**Calculated elastic constant C13 and formation energy for crystals of space group P6_3/m**

The table lists 13 crystals of space group P6_3/m together with their elastic constant C13 and formation energy, as calculated with PET-OMat-S in UPET.

<table>
<tr><th>crystal</th><th>C13 (GPa)</th><th>formation energy (eV/atom)</th></tr>
<tr><td>Si3N4</td><td>106</td><td>-1.1613</td></tr>
<tr><td>Sn3N4</td><td>64</td><td>0.2560</td></tr>
<tr><td>Si3P4</td><td>49</td><td>0.0666</td></tr>
<tr><td>Sr3AlN3</td><td>42</td><td>-0.8483</td></tr>
<tr><td>Sr3GaN3</td><td>40</td><td>-0.6825</td></tr>
<tr><td>Si3As4</td><td>37</td><td>0.2091</td></tr>
<tr><td>Si3Sb4</td><td>30</td><td>0.3851</td></tr>
<tr><td>Ge3Sb4</td><td>22</td><td>0.2509</td></tr>
<tr><td>Sn3P4</td><td>22</td><td>0.2341</td></tr>
<tr><td>Sn3As4</td><td>17</td><td>0.1428</td></tr>
<tr><td>Sn3Sb4</td><td>15</td><td>0.1762</td></tr>
<tr><td>TlFe3Se3</td><td>10</td><td>-0.2999</td></tr>
<tr><td>TlFe3S3</td><td>-7</td><td>-0.3674</td></tr>
</table>

The formation energy is highest for Si3Sb4 and lowest for Si3N4, with values of 0.3851 eV/atom and -1.1613 eV/atom. We see no clear relation between the elastic constant C13 and the formation energy in this table. For Si3Sb4 0.3851 eV/atom, Ge3Sb4 0.2509 eV/atom, Sn3Sb4 0.1762 eV/atom, with one element swapped for the next one down the group, the formation energy decreases step by step. Averaged over the 4 crystals that contain nitrogen, the formation energy is -0.6090 eV/atom. The other crystals average 0.0886 eV/atom.